This table lists the degree of spin polarisation near the Fermi level and formation energy of 14 crystals that contain nickel, calculated with PBEsol in GPAW 26.7.0.

```
crystal         structure  degree of spin polarisation (%)  formation energy (eV/atom)
TiCoNiIr             Pmmm                              1.5                      -0.509
LuNi5              P6/mmm                             18.7                      -0.320
NiGe3S4              Pmmm                              1.0                      -0.245
Mn2GaCdNi4           R-3m                             36.2                      -0.099
CoNi3Cu2Sn2            Pm                             12.8                      -0.092
Mn2CoNi4Pt           Pmm2                             27.3                      -0.089
Fe2CoNi5             Pmmm                             52.3                      -0.073
Co3Ni3Sn2            Pmm2                             60.9                      -0.064
Fe3Ni4Pt             Pmmm                             55.8                      -0.054
MnFe2Ni5Pt2          P4mm                             34.5                      -0.015
CrNiSb       half-Heusler                             93.5                      -0.011
MnCo5Ni2           I4/mmm                             19.6                       0.025
Fe2Co3Ni3            R-3m                             76.3                       0.083
Ni3Au          Cu3Au type                             77.5                       0.104
```

Of the crystals listed, Ni3Au has the highest formation energy (0.104 eV/atom) and TiCoNiIr the lowest (-0.509 eV/atom). The formation energy and the degree of spin polarisation near the Fermi level broadly increase together: where the formation energy is higher, the degree of spin polarisation near the Fermi level is usually higher. The tendency does not hold for MnCo5Ni2 and Fe2CoNi5. Although the formation energy of MnCo5Ni2 is higher (0.025 eV/atom compared with -0.073 eV/atom), its degree of spin polarisation near the Fermi level, 19.6 %, is lower than that of Fe2CoNi5, 52.3 %.